Below are the change in volume per atom and distance to the site's neighbours of 9 point defects in crystals that contain arsenic. They were calculated, not measured. The method was PBEsol, and the program was VASP.

| crystal | crystal structure | defect | change in volume (%) | mean distance to neighbours (Å) |
|---|---|---|---|---|
| Ru2BiAsO6 | R3 | Pb-doped, cell of 40 atoms | 1.000 | 2.4088 |
| Ga6As5P | P3m1 | 5% Si | -0.206 | 2.3780 |
| In5Sb3As2 | R3m | 20% Mg | -1.471 | 2.6864 |
| BaZnAsF | P4/nmm | 12.5% Al | 0.529 | 2.5332 |
| Ga3In2As5 | R3m | 20% Si | -1.192 | 2.5443 |
| MoAs2 | C2/m | 25% Ta | 1.778 | 2.8066 |
| Al4Ga2As5P | P3m1 | 25% Hg | 1.474 | 2.6221 |
| In6As3P2N | P3m1 | 16.7% Ge | -0.114 | 2.6492 |
| Al3Ga3As4P2 | P3m1 | 16.7% Mg | 1.044 | 2.5901 |

The distance to the site's neighbours ranges from 2.3780 Å for Ga6As5P with 5% Si to 2.8066 Å for MoAs2 with 25% Ta. The distance to the site's neighbours and the change in volume per atom show no clear relation in this table. BaZnAsF with 12.5% Al and Ga3In2As5 with 20% Si are close in distance to the site's neighbours, with 2.5332 Å and 2.5443 Å. They are far apart in change in volume per atom, with 0.529 % and -1.192 %.